Below are the lattice parameter a, density of states near the Fermi level and formation energy of 6 crystals of the NiAs type. They were calculated, not measured. The method was r2SCAN+D3(BJ), and the program was GPAW. The mean atomic mass depends only on the formula. It is not an output of the calculations.

| crystal | a (Å) | mean atomic mass (u) | DOS within 0.2 eV of the Fermi level (states/eV per atom) | formation energy (eV/atom) |
|---|---|---|---|---|
| GaTe | 4.03 | 99 | 0.242 | −0.24 |
| BeTe | 3.82 | 68 | 0.145 | 0.09 |
| ZnSe | 3.75 | 72 | 0.076 | −0.52 |
| GaSe | 3.75 | 74 | 0.269 | −0.41 |
| AsS | 3.45 | 53 | 0.434 | 0.29 |
| GeC | 3.04 | 42 | 0.220 | 1.33 |

In most pairs of crystals, the one with the higher mean atomic mass also has the larger lattice parameter a. An exception appears with GaSe and BeTe. With 74 u, GaSe has the higher mean atomic mass, while BeTe has 68 u. The lattice parameter a of GaSe, 3.75 Å, is smaller than the 3.82 Å of BeTe. No crystal in the table exceeds the lattice parameter a of GaTe, which is 4.03 Å. None falls below that of GeC, which is 3.04 Å.